Crystals that contain zinc: Young's modulus, transverse speed of sound and band gap

The table below lists the Young's modulus, transverse speed of sound and band gap of 15 crystals that contain zinc, all of which were calculated with LDA in the unnamed code.

| crystal | structure | Young's modulus (GPa) | transverse speed of sound (km/s) | band gap (eV) |
|---|---|---|---|---|
| MgZnAl4O8 | F-43m | 274 | 5.044 | 4.71 |
| ZnFe2Co4Si | P4/mmm | 270 | 3.425 | 0.00 |
| ZnFe2Co4Si | P4/nmm | 265 | 3.392 | 0.00 |
| MnZnS2 | P4/mmm | 131 | 3.189 | 0.00 |
| MnZn3S4 | Pm-3m | 134 | 3.183 | 0.00 |
| Mn3ZnS4 | Pm-3m | 128 | 3.131 | 0.00 |
| ZnO | wurtzite | 117 | 2.668 | 0.80 |
| Zn5CdO6 | P3m1 | 98 | 2.381 | 0.20 |
| Zn2TeSe | P-4m2 | 73 | 2.206 | 0.91 |
| Zn2Si | antifluorite | 66 | 2.072 | 0.00 |
| Zn3CdTe4 | P-43m | 59 | 1.936 | 1.03 |
| ZnCdTe2 | P-4m2 | 52 | 1.806 | 0.82 |
| Zn2Cd2Te3Se | R3m | 51 | 1.789 | 0.19 |
| Mg2ZnCd2HgTe6 | C2 | 41 | 1.635 | 0.90 |
| Zn2Ge | antifluorite | 42 | 1.489 | 0.00 |

A useful comparison is between MgZnAl4O8 and ZnFe2Co4Si (P4/mmm): their Young's modulus is very similar at 274 GPa and 270 GPa, while their band gap is clearly different at 4.71 eV and 0.00 eV. Knowing the Young's modulus of a crystal in this table does not give a clear indication of its band gap. Taking only the 3 crystals that contain oxygen, the mean band gap is 1.90 eV, while for the remaining crystals it is 0.32 eV.